We calculated the transverse speed of sound, Poisson's ratio and shear modulus of 14 crystals of space group P3m1 that contain nitrogen with PET-OMAD-S, using UPET 0.3.1, and collect the values below. The mean atomic mass is not a result of the calculations. It follows directly from the formula.

| crystal | transverse speed of sound (km/s) | Poisson's ratio | shear modulus (GPa) | mean atomic mass (u) |
|---|---|---|---|---|
| B3P2N | 6.8 | 0.21 | 144.4 | 18.1 |
| ScAl2N3 | 4.7 | 0.31 | 74.4 | 23.5 |
| Al3P2N | 4.1 | 0.31 | 43.9 | 26.2 |
| MgMoN2 | 4.2 | 0.29 | 112.5 | 37.1 |
| AlGa4InN6 | 3.9 | 0.28 | 88.9 | 42.1 |
| Al4Ga2As3N3 | 2.6 | 0.36 | 28.9 | 42.8 |
| Y3AlN4 | 2.3 | 0.39 | 25.1 | 43.7 |
| Ga3P2N | 3.2 | 0.28 | 48.8 | 47.5 |
| TaNb5CN5 | 3.7 | 0.30 | 132.1 | 60.6 |
| LuYGaN3 | 2.5 | 0.37 | 52.1 | 62.6 |
| Ga3In3As2N4 | 2.6 | 0.32 | 42.0 | 63.3 |
| ZrTi2W3N6 | 4.2 | 0.24 | 195.8 | 68.5 |
| Zr2HfTaN4 | 3.6 | 0.26 | 145.5 | 74.7 |
| HfWCN | 3.4 | 0.25 | 172.6 | 97.1 |

Crystals with a higher Poisson's ratio mostly have a lower shear modulus. TaNb5CN5 and Ga3P2N go against this tendency. TaNb5CN5 has the higher Poisson's ratio (0.30 against 0.28), yet its shear modulus, 132.1 GPa, is higher than that of Ga3P2N, 48.8 GPa.

LuYGaN3 and Al3P2N do not follow the tendency either. LuYGaN3 reaches the higher Poisson's ratio of the two (0.37 against 0.31), yet its shear modulus (52.1 GPa) is higher than that of Al3P2N (43.9 GPa). The shear modulus is highest for ZrTi2W3N6 at 195.8 GPa and lowest for Y3AlN4 at 25.1 GPa.